# Maximum zone-centre phonon frequency without LO shift and shear modulus of crystals of space group I-4m2

Each row is one of 8 crystals of space group I-4m2. The columns give the maximum zone-centre phonon frequency without LO shift and shear modulus. These were calculated in GPAW with LDA.

```
crystal     max. phonon at Γ, no LO shift (cm⁻¹)  shear modulus (GPa)
ZnHg2Te3                                  176.80                   18
GaIn2SbAs2                                239.06                   28
BeCd2Te2S                                 468.14                   23
BeCd2Se3                                  481.79                   23
AlGa2P2N                                  531.34                   57
ScTaO4                                    688.51                   57
ZrGeO4                                    731.07                   58
TiSi2C3                                   835.30                   84
```

The shear modulus and the maximum zone-centre phonon frequency without LO shift tend to rise together. A higher shear modulus mostly goes with a higher maximum zone-centre phonon frequency without LO shift. One exception is GaIn2SbAs2. It has a higher shear modulus than BeCd2Se3 (28 GPa against 23 GPa), but a lower maximum zone-centre phonon frequency without LO shift (239.06 cm⁻¹ against 481.79 cm⁻¹). The maximum zone-centre phonon frequency without LO shift ranges from 176.80 cm⁻¹ for ZnHg2Te3 to 835.30 cm⁻¹ for TiSi2C3.